# The distance to the site's neighbours and change in volume per atom of point defects in crystals that contain tin

The following table gathers 15 point defects in crystals that contain tin. For each of them, the distance to the site's neighbours and change in volume per atom were obtained by calculation with MACE-MPA-0 in MACE.

```
crystal     crystal structure                                             defect  mean distance to neighbours (Å)  change in volume (%)
SnC               zinc blende                                            6.25% B                           1.8251                −3.851
SnO2                 P4_2/mnm                         Be-doped, cell of 24 atoms                           2.1543                −1.590
La3Ag4Sn4                Immm                          Y-doped, cell of 33 atoms                           3.2840                −0.949
BaSrCa2Sn2             Pmn2_1                          Y-doped, cell of 24 atoms                           3.1592                −0.545
Ti2SnC               P6_3/mmc  12.5% B, +1.6% biaxial strain in the (0001) plane                           2.2018                 0.201
NaSnN                  P6_3mc                                           12.5% Sb                           2.2016                 0.392
Mg2SnS4                  Pnma                         Au-doped, cell of 28 atoms                           2.6848                 0.410
Si3Sn2                   C2/m                                             25% In                           2.6720                 0.443
SnSe                rock salt                         Sb-doped, cell of 32 atoms                           2.9768                 0.590
Si5Ge3Sn6                  Cm                         Bi-doped, cell of 28 atoms                           2.8872                 0.593
Ta3Sn                   Pm-3n                         Zr-doped, cell of 32 atoms                           3.1052                 0.719
GeSn                     P3m1                         Bi-doped, cell of 24 atoms                           2.9105                 0.881
Sn                       Cmce                                           12.5% Pb                           3.4061                 2.192
SrSnO3       cubic perovskite                         Bi-doped, cell of 40 atoms                           2.1272                 2.325
Ge7Sn                    P3m1                                           14.3% In                           2.6326                 5.877
```

The change in volume per atom and the distance to the site's neighbours do not appear to be related in any clear way for these crystals. The largest distance to the site's neighbours in the table belongs to Sn with 12.5% Pb (3.4061 Å), the smallest to SnC with 6.25% B (1.8251 Å).